Films that contain cadmium compared by electron affinity, minimum direct gap, ionisation energy and mean nearest-neighbour distance

Below are 13 films that contain cadmium. For each, electron affinity, minimum direct gap, ionisation energy and mean nearest-neighbour distance were computed with PBE in the unnamed code.

```
crystal	crystal structure	film	electron affinity (eV)	minimum direct gap (eV)	ionisation energy (eV)	mean nearest-neighbour distance (Å)
Zn2Cd2Te3Se(11-20)	R3m	4.4 Å	3.48	2.021	5.497	2.605
MgCdTe2(11-20)	R3m	9.3 Å	3.72	1.861	5.584	2.784
CdTe(110)	zinc blende	7.0 Å	3.82	1.469	5.292	2.816
Mg2ZnCdO4(010)	Cm	6.7 Å	3.97	1.769	5.729	1.958
Cd5Te4Se(010)	R3m	9.3 Å	4.05	1.335	5.386	2.761
ZnCd3Se2S2(010)	Cm	6.3 Å	4.10	1.661	5.761	2.455
CdPbTe2(10-10)	R-3m	7.8 Å	4.11	0.826	4.909	2.917
In4CdAs4S(11-20)	R3m	8.7 Å	4.17	0.881	5.052	2.608
CdHgTeS(11-20)	P3m1	6.7 Å	4.27	1.316	5.588	2.583
Cd2Hg2SeS3(11-20)	P3m1	8.5 Å	4.61	1.239	5.845	2.529
HgCdSe2(100)	Pmn2_1	11.0 Å	4.68	0.894	5.568	2.645
CdSO4(100)	Pmn2_1	6.6 Å	4.71	3.179	7.618	1.617
CdF2(111)	fluorite	6.3 Å	5.09	3.473	8.274	2.374
```

Ionisation energy and mean nearest-neighbour distance run in opposite directions, as a rule. A higher ionisation energy mostly comes with a smaller mean nearest-neighbour distance. Exceptions exist. Take MgCdTe2(11-20): its ionisation energy, 5.584 eV, is higher than that of In4CdAs4S(11-20), 5.052 eV. Yet its mean nearest-neighbour distance, 2.784 Å, is larger than that of In4CdAs4S(11-20), 2.608 Å. At the top for mean nearest-neighbour distance stands CdPbTe2(10-10), with 2.917 Å. At the bottom stands CdSO4(100), with 1.617 Å.